**Density, formation energy and volume per atom of crystals of space group C2/m that contain selenium**

Below are 8 crystals of space group C2/m that contain selenium. For each, density, formation energy and volume per atom were computed with rev-vdW-DF2 in VASP 6.6.1.

| crystal | density (g/cm³) | formation energy (eV/atom) | volume per atom (Å³) |
|---|---|---|---|
| HfPtSe4 | 8.11 | -0.77 | 23.522 |
| Pb2TeSe | 8.22 | -0.43 | 31.357 |
| TaPt2Se6 | 8.76 | -0.43 | 22.014 |
| TiPtSe4 | 7.11 | -0.68 | 21.753 |
| Sn2H2Se | 5.11 | 0.01 | 20.681 |
| RuSe4 | 6.52 | -0.16 | 21.240 |
| Hg2TeSe | 9.32 | 0.01 | 27.068 |
| ZrPtSe4 | 7.09 | -0.77 | 23.496 |

Sort the rows by density, and the volume per atom mostly rises along with it. One exception is TaPt2Se6. Its density is higher than that of HfPtSe4, 8.76 g/cm³ against 8.11 g/cm³. Yet its volume per atom is smaller, 22.014 Å³ against 23.522 Å³. Mean atomic mass divided by volume per atom gives the density. In u and Å³, multiplying by 1.6605 yields g/cm³.